For this part of the report we calculated the substitution energy, maximum atomic spin moment, distance to the site's neighbours and maximum gap near the Fermi level of 6 boron-doped crystals using r2SCAN in VASP 6.6.1, and the results are collected in the table.

```
crystal    crystal structure                     defect  substitution energy (eV)  max. spin moment of an atom (μB)  mean distance to neighbours (Å)  max. gap near the Fermi level (eV)
HfSi4C5                  I-4  B-doped, cell of 40 atoms                       2.1                               0.2                            2.018                                1.60
Si3Ge3N8                Imm2  B-doped, cell of 28 atoms                       1.3                               0.2                            2.004                                1.95
TiSiC2                   R3m  B-doped, cell of 28 atoms                       2.6                               0.3                            2.075                                0.89
Na2MgC2O6                R-3  B-doped, cell of 44 atoms                      −0.8                               0.3                            1.355                                4.86
MgSiN2                Pna2_1  B-doped, cell of 32 atoms                       3.9                               0.3                            1.612                                4.37
LiC                     Immm  B-doped, cell of 32 atoms                       2.6                               0.4                            1.364                                1.63
```

Crystals with a larger maximum gap near the Fermi level mostly have a smaller distance to the site's neighbours. This does not hold for B-doped Si3Ge3N8 and B-doped LiC, though: the maximum gap near the Fermi level of B-doped Si3Ge3N8 is larger (1.95 eV compared with 1.63 eV), yet its distance to the site's neighbours is larger than that of B-doped LiC (2.004 Å compared with 1.364 Å). The distance to the site's neighbours ranges from 1.355 Å for B-doped Na2MgC2O6 up to 2.075 Å for B-doped TiSiC2. Although B-doped HfSi4C5 and B-doped LiC are very close in maximum gap near the Fermi level, at 1.60 eV and 1.63 eV, their distances to the site's neighbours of 2.018 Å and 1.364 Å are far apart. For these neutral defects, the energies assume that atoms are exchanged with the pure elements.